### Elastic constant C12 and band gap in a set of crystals that contain hafnium

For 9 crystals that contain hafnium, the elastic constant C12 and band gap were calculated with GFN1-xTB using tblite 0.8.0. The results are collected in the following table. These calculations do not establish that each of the crystals can be prepared, and some have so far been described only on paper.

<table>
<tr><th>crystal</th><th>structure</th><th>C12 (GPa)</th><th>band gap (eV)</th></tr>
<tr><td>HfSi4GeN8</td><td>F-43m</td><td>138</td><td>1.8</td></tr>
<tr><td>HfSi4PbN8</td><td>R3m</td><td>108</td><td>1.6</td></tr>
<tr><td>HfW3S8</td><td>P-6m2</td><td>52</td><td>0.2</td></tr>
<tr><td>HfSi5N8</td><td>I-4</td><td>170</td><td>2.0</td></tr>
<tr><td>HfW3Se4S4</td><td>P-6m2</td><td>43</td><td>0.2</td></tr>
<tr><td>HfSi5N8</td><td>R-3m</td><td>95</td><td>1.5</td></tr>
<tr><td>HfSi4GeN8</td><td>R3m</td><td>91</td><td>1.8</td></tr>
<tr><td>HfSi5N8</td><td>F-43m</td><td>143</td><td>2.4</td></tr>
<tr><td>HfSi4C5</td><td>P3m1</td><td>106</td><td>1.2</td></tr>
</table>

In general, the elastic constant C12 is higher where the band gap is larger. The trend does not hold for all pairs. The band gap of HfSi4GeN8 (R3m) is larger than that of HfSi4C5 (1.8 eV against 1.2 eV), but its elastic constant C12 is lower (91 GPa against 106 GPa).

The elastic constant C12 ranges from 43 GPa for HfW3Se4S4 to 170 GPa for HfSi5N8 (I-4). A comparison of group means shows that the 6 crystals that contain nitrogen average 124 GPa in elastic constant C12, and the others 67 GPa.